This entry lists 9 crystals of space group Fddd together with their formation energies, which I obtained from PBEsol calculations in Quantum ESPRESSO. Mean atomic masses follow from the formulas and are given here only for comparison.

| crystal | mean atomic mass (u) | formation energy (eV/atom) |
|---|---|---|
| In2Ru | 110.2 | 0.03 |
| NbCd2 | 105.9 | 0.39 |
| Cs2NbCuSe4 | 92.3 | -0.97 |
| Rb2Pd3Se4 | 89.6 | -0.70 |
| NbAl2 | 49.0 | -0.02 |
| RuB2 | 40.9 | -0.17 |
| TiSi2 | 34.7 | -0.67 |
| K3Ca2SbO6 | 34.6 | -2.11 |
| SiO2 | 20.0 | -2.87 |

Where the formation energy is higher, the mean atomic mass tends to be higher too, with some exceptions. Compare RuB2 with Cs2NbCuSe4: the first has the higher formation energy (-0.17 eV/atom against -0.97 eV/atom) and still the lower mean atomic mass (40.9 u against 92.3 u). The highest formation energy here belongs to NbCd2, at 0.39 eV/atom. At the other end is SiO2, with -2.87 eV/atom.